Crystals that contain manganese: Poisson's ratio, Young's modulus, bulk modulus and elastic constant C13

The table below gives Poisson's ratio, Young's modulus, bulk modulus and elastic constant C13 for 17 crystals that contain manganese, all calculated with PET-OMat-S using UPET 0.3.1.

```
crystal             Poisson's ratio  Young's modulus (GPa)  bulk modulus (GPa)  C13 (GPa)
Mn5Ga3 (P6_3/mcm)             0.271                    104                75.5       12.1
MnAl2Si (P6_3/mmc)            0.316                    150               136.0       57.9
YMn2Al3 (P6/mmm)              0.270                    136                98.7       68.0
YMnAl (P4/nmm)                0.294                     77                62.6       48.4
MnWSeS (P3m1)                 0.292                    116                93.1       90.2
YMnC (P4/nmm)                 0.274                    139               102.5       51.6
MnCoTe2 (P-3m1)               0.256                     74                50.6       40.6
KLiMnS2 (I-4m2)               0.330                     28                27.7       12.8
ScMnCoMo (P4mm)               0.294                    171               138.4       85.8
MnSnO3 (R3c)                  0.299                    182               151.6      101.5
MnPtO3 (R3c)                  0.345                    152               163.5      136.0
Zr2VMn4W (R-3m)               0.332                    175               172.9      143.5
MnAl2Ni3 (P4/mmm)             0.348                    141               154.2      143.4
Mn4Fe5Pt (P4/mmm)             0.344                    160               171.2      159.1
TiVMnRu (P4mm)                0.297                    255               209.9      116.7
LaMn4In8 (I4/mmm)             0.372                    126               164.9      134.3
Mn3CuAg2 (P3m1)               0.312                     95                84.1       58.0
```

Crystals with a higher Poisson's ratio mostly have a higher elastic constant C13 as well, though not in every case. KLiMnS2 does not fit the trend. Compared with MnWSeS, its Poisson's ratio is higher (0.330 against 0.292), while its elastic constant C13 is lower (12.8 GPa against 90.2 GPa). I also found YMnAl and YMn2Al3 going against it. With 0.294 against 0.270, YMnAl has a higher Poisson's ratio than YMn2Al3, while its elastic constant C13 of 48.4 GPa is lower than that of YMn2Al3, which is 68.0 GPa. Of the entries, 3 contain yttrium. Their mean Poisson's ratio is 0.279, while the other crystals come to 0.315. KLiMnS2 and Zr2VMn4W are close in Poisson's ratio, at 0.330 and 0.332, yet their elastic constants C13 are 12.8 GPa and 143.5 GPa. The highest Poisson's ratio in the table belongs to LaMn4In8 (0.372), the lowest to MnCoTe2 (0.256).